Using Quantum ESPRESSO at the revPBE+D3(BJ) level, the band gaps were computed for 8 crystals of space group P3m1, and the table below reports them. The geometries entering the workflow had already been relaxed using PBE+D3(BJ), not the method of the property calculations. No calculation is needed for the mean atomic mass, since it follows from the formula alone.

| crystal | mean atomic mass (u) | band gap (eV) |
|---|---|---|
| Ga4Se3S | 68.48 | 1.016 |
| Ga3InSe3S | 74.12 | 0.876 |
| GaIn3Se2S2 | 79.53 | 0.757 |
| Sn2TeSeS2 | 84.69 | 0.000 |
| ZnCdAsI | 94.90 | 0.300 |
| ZnPbSeS | 95.90 | 0.300 |
| GaIn3TeSe3 | 97.34 | 0.467 |
| CdPbSeS | 107.66 | 0.194 |

Among all entries, Ga4Se3S shows the largest band gap and Sn2TeSeS2 the smallest band gap, with values of 1.016 eV and 0.000 eV respectively. Comparing the columns shows that a lower mean atomic mass mostly accompanies a larger band gap, even if the pattern has exceptions. Not every pair fits the tendency. The band gap of GaIn3TeSe3 (0.467 eV) is larger than that of Sn2TeSeS2 (0.000 eV), but the mean atomic mass of GaIn3TeSe3, 97.34 u, is higher than the 84.69 u found for Sn2TeSeS2. The 4 crystals that contain gallium have a mean band gap of 0.779 eV, while the remaining crystals average 0.199 eV.

The measured band gaps are usually larger than those calculated with revPBE+D3(BJ).